**Calculated values of lattice parameter c, formation energy, maximum zone-centre phonon frequency without LO shift and minimum optical phonon frequency for crystals of space group R-3c**

For 8 crystals of space group R-3c, we calculated the lattice parameter c, formation energy, maximum zone-centre phonon frequency without LO shift and minimum optical phonon frequency with PBEsol, using CP2K. The results are given below.

| crystal | c (Å) | formation energy (eV/atom) | max. phonon at Γ, no LO shift (cm⁻¹) | min. optical phonon at Γ (cm⁻¹) |
|---|---|---|---|---|
| ScAlO3 | 12.459 | −3.263 | 746 | −204.6 |
| LuGaO3 | 12.790 | −2.662 | 704 | −146.6 |
| ScGaO3 | 12.842 | −2.602 | 686 | −244.9 |
| YGaO3 | 12.883 | −2.726 | 703 | −122.8 |
| Al2O3 | 13.060 | −3.086 | 733 | 299.3 |
| LiBiSe3 | 14.148 | −0.237 | 403 | −82.8 |
| LiBiS3 | 14.188 | −0.220 | 432 | −108.5 |
| Ga2S3 | 16.625 | −0.621 | 363 | 55.1 |

The maximum zone-centre phonon frequency without LO shift mostly decreases as the formation energy increases. LiBiS3 departs from this trend. Its formation energy is higher than that of Ga2S3 (−0.220 eV/atom against −0.621 eV/atom), yet its maximum zone-centre phonon frequency without LO shift is higher (432 cm⁻¹ against 363 cm⁻¹). The formation energy is highest for LiBiS3 (−0.220 eV/atom) and lowest for ScAlO3 (−3.263 eV/atom). For the 5 crystals that contain oxygen, the mean formation energy is −2.868 eV/atom. The remaining crystals average −0.359 eV/atom.

Any negative frequency in the phonon table corresponds to an imaginary mode. Such a mode means that the structure is not stable as given.